### Computed distance to the site's neighbours, change in volume per atom and density of states near the Fermi level of point defects in crystals that contain hafnium

Calculations with PBEsol, performed in Quantum ESPRESSO 7.5, yield the distance to the site's neighbours, change in volume per atom and density of states near the Fermi level of the 13 point defects in crystals that contain hafnium listed below.

| crystal | crystal structure | defect | mean distance to neighbours (Å) | change in volume (%) | DOS within 0.4 eV of the Fermi level (states/eV per atom) |
|---|---|---|---|---|---|
| ZrHfAl4C5 | R3m | 20% N | 2.046 | -2.438 | 0.08 |
| ZrHfSeC | R3m | 25% P, −2.4% biaxial strain in the (0001) plane | 2.700 | -1.349 | 0.27 |
| Zr2Hf3C5 | R-3m | 20% N | 2.324 | -1.321 | 0.17 |
| Hf3C2N | I4/mmm | Nb-doped, cell of 30 atoms | 2.284 | -0.596 | 0.20 |
| HfWN2 | P-6 | 11.1% Mo | 2.008 | -0.078 | 0.16 |
| ZrHf5N6 | C2/m | 16.7% O | 2.322 | 0.220 | 0.33 |
| Zr2Hf5NbN8 | Pm | 12.5% O | 2.330 | 0.232 | 0.31 |
| Hf2Ti2VN5 | I4mm | 20% C | 2.181 | 1.459 | 0.50 |
| Hf2TiCN2 | I4mm | Sn-doped, cell of 30 atoms | 2.254 | 1.897 | 0.29 |
| HfTiNO | R3m | 25% F | 2.323 | 2.111 | 0.46 |
| ZrHfTiN3 | P3m1 | 16.7% P | 2.600 | 8.422 | 0.35 |
| HfTi2N3 | P-3m1 | 16.7% Se | 2.685 | 11.178 | 0.43 |
| HfTiN2 | P4/mmm | 25% As | 2.503 | 30.911 | 0.55 |

Crystals with a larger change in volume per atom tend to have a higher density of states near the Fermi level as well. Of HfWN2 with 11.1% Mo and ZrHfSeC with 25% P, it is HfWN2 with 11.1% Mo that has the larger change in volume per atom (-0.078 %, against -1.349 % for ZrHfSeC with 25% P). Its density of states near the Fermi level, however, is lower: 0.16 states/eV per atom against 0.27 states/eV per atom. Another case of this kind concerns ZrHfTiN3 with 16.7% P and Hf2Ti2VN5 with 20% C. Although the change in volume per atom of ZrHfTiN3 with 16.7% P (8.422 %) is larger than that of Hf2Ti2VN5 with 20% C (1.459 %), the density of states near the Fermi level of ZrHfTiN3 with 16.7% P, 0.35 states/eV per atom, is lower than the 0.50 states/eV per atom found for Hf2Ti2VN5 with 20% C. The density of states near the Fermi level ranges from 0.08 states/eV per atom for ZrHfAl4C5 with 20% N to 0.55 states/eV per atom for HfTiN2 with 25% As.